Computed electron affinity, surface energy, mean nearest-neighbour distance and band gap for a set of films that contain phosphorus

Listed below are 10 films that contain phosphorus with their electron affinity, surface energy, mean nearest-neighbour distance and band gap. All values were computed with HSE06 using VASP.

```
crystal,crystal structure,film,electron affinity (eV),surface energy (J/m²),mean nearest-neighbour distance (Å),band gap (eV)
Al4GaAsP4(010),Cm,5.8 Å,4.9,0.981,2.35,1.10
Al4Sb2AsP(010),Cm,6.2 Å,4.9,0.735,2.45,0.76
AlInP2(110),I-42d,6.0 Å,4.6,0.879,2.38,1.40
AlGa2As2P(010),Imm2,17.8 Å,4.0,0.660,2.39,1.58
Al3Ga3Sb2As3P(010),Cm,12.3 Å,3.9,0.627,2.45,1.42
Ga2In3P5(100),I-4m2,8.0 Å,3.7,0.701,2.43,1.90
Al2AsP(100),Pmn2_1,7.9 Å,3.6,0.791,2.35,2.53
AlBPN(11-20),P3m1,4.7 Å,3.6,1.486,1.68,2.28
SrZn2P2(11-20),P-3m1,8.1 Å,2.4,0.711,2.52,1.92
KZnP(11-20),P6_3/mmc,4.0 Å,1.3,0.453,2.53,1.90
```

A larger electron affinity generally goes with a smaller band gap. Al2AsP(100) and KZnP(11-20) depart from this. Al2AsP(100) has the larger electron affinity (3.6 eV against 1.3 eV), yet its band gap is larger (2.53 eV against 1.90 eV). The largest band gap in the table belongs to Al2AsP(100) (2.53 eV), the smallest to Al4Sb2AsP(010) (0.76 eV).